Calculated density of states near the Fermi level, lattice parameter c and volume per atom of crystals of space group R-3c that contain oxygen

In the table below are the density of states near the Fermi level, lattice parameter c and volume per atom of 12 crystals of space group R-3c that contain oxygen. These values were not taken from elsewhere but calculated by us with PBEsol in VASP.

| crystal | DOS within 0.2 eV of the Fermi level (states/eV per atom) | c (Å) | volume per atom (Å³) |
|---|---|---|---|
| YFeO3 | 0.676 | 12.47 | 10.411 |
| NiSbO3 | 0.459 | 12.53 | 10.518 |
| InFeO3 | 0.599 | 12.55 | 10.183 |
| NiBiO3 | 0.435 | 12.69 | 10.858 |
| LiOsO3 | 0.522 | 13.02 | 9.820 |
| Ru2O3 | 0.661 | 13.30 | 10.300 |
| LaTiO3 | 0.449 | 13.37 | 11.990 |
| LiWO3 | 0.269 | 13.54 | 10.466 |
| V2O3 | 0.882 | 14.24 | 9.398 |
| FeBO3 | 0.750 | 14.37 | 8.913 |
| FeCO3 | 0.900 | 14.87 | 9.401 |
| CdSeO3 | 0.647 | 15.87 | 14.334 |

As the density of states near the Fermi level becomes higher, the volume per atom generally becomes smaller, though a few crystals may depart from this pattern. This tendency does not hold everywhere. CdSeO3 has a higher density of states near the Fermi level than LiWO3 (0.647 states/eV per atom against 0.269 states/eV per atom), yet its volume per atom of 14.334 Å³ is larger than the 10.466 Å³ of LiWO3. Another pair that departs from the tendency is YFeO3 and LiOsO3. Although the density of states near the Fermi level of YFeO3 is higher, at 0.676 states/eV per atom compared with 0.522 states/eV per atom, its volume per atom is larger, with 10.411 Å³ against 9.820 Å³ for LiOsO3.